## Elastic constant C12, Young's modulus and mean nearest-neighbour distance of crystals that contain tantalum

We worked through 8 crystals that contain tantalum in UPET, computing the elastic constant C12, Young's modulus and mean nearest-neighbour distance of each with PET-OMat-S+D3(BJ), and the results went into the table below.

```
crystal        structure  C12 (GPa)  Young's modulus (GPa)  mean nearest-neighbour distance (Å)
TaRuSb      half-Heusler      173.7                  161.8                               2.6552
TaInC2            P6_3mc      148.6                  120.4                               2.0558
TaGaC2            P6_3mc      144.3                  141.1                               2.0265
TaFeSb      half-Heusler       95.6                  229.2                               2.5519
Li2TaSbO6             R3       50.5                  261.8                               1.9661
TaNb2BiO10           P-4       25.6                   70.3                               1.9006
TaF5                I4/m        7.3                   43.8                               1.9113
TaNb2PO10            P-4      -13.6                  102.9                               1.7280
```

- On the whole, mean nearest-neighbour distance and elastic constant C12 moved together here. Where the mean nearest-neighbour distance was larger, the elastic constant C12 was mostly higher.
- Take TaFeSb and TaInC2. TaFeSb had a larger mean nearest-neighbour distance (2.5519 Å vs. 2.0558 Å) but a lower elastic constant C12 (95.6 GPa vs. 148.6 GPa), which went against the trend.
- When we split the table, the 3 crystals that contain oxygen averaged an elastic constant C12 of 20.8 GPa and the rest one of 113.9 GPa.